# Net spin moment per atom and degree of spin polarisation near the Fermi level, calculated for crystals of two elements

Calculated values of net spin moment per atom and degree of spin polarisation near the Fermi level are given for 10 crystals of two elements. The calculations used PBE in GPAW 26.7.0. All structures were relaxed with PBEsol before these calculations.

```json
[
  {"crystal": "FeNi", "structure": "I4_1/amd", "net moment per atom (μB)": 1.6, "degree of spin polarisation (%)": 64.8},
  {"crystal": "CoPt", "structure": "CsCl type", "net moment per atom (μB)": 1.1, "degree of spin polarisation (%)": 82.5},
  {"crystal": "MnAg3", "structure": "Cmmm", "net moment per atom (μB)": 1.0, "degree of spin polarisation (%)": 38.6},
  {"crystal": "CoCu", "structure": "Cmmm", "net moment per atom (μB)": 0.8, "degree of spin polarisation (%)": 65.4},
  {"crystal": "Ni2Pt", "structure": "Immm", "net moment per atom (μB)": 0.6, "degree of spin polarisation (%)": 70.3},
  {"crystal": "Ni3Pd", "structure": "Cmmm", "net moment per atom (μB)": 0.6, "degree of spin polarisation (%)": 78.7},
  {"crystal": "Ni2Pt", "structure": "CdI2 type", "net moment per atom (μB)": 0.5, "degree of spin polarisation (%)": 74.1},
  {"crystal": "Ni2Cu", "structure": "I4/mmm", "net moment per atom (μB)": 0.3, "degree of spin polarisation (%)": 70.5},
  {"crystal": "CoCu3", "structure": "Cu3Au type", "net moment per atom (μB)": 0.3, "degree of spin polarisation (%)": 69.5},
  {"crystal": "VTe2", "structure": "CdI2 type", "net moment per atom (μB)": 0.2, "degree of spin polarisation (%)": 1.7}
]
```

The degree of spin polarisation near the Fermi level does not follow the net spin moment per atom in any clear way here. The highest degree of spin polarisation near the Fermi level belongs to CoPt and the lowest degree of spin polarisation near the Fermi level to VTe2.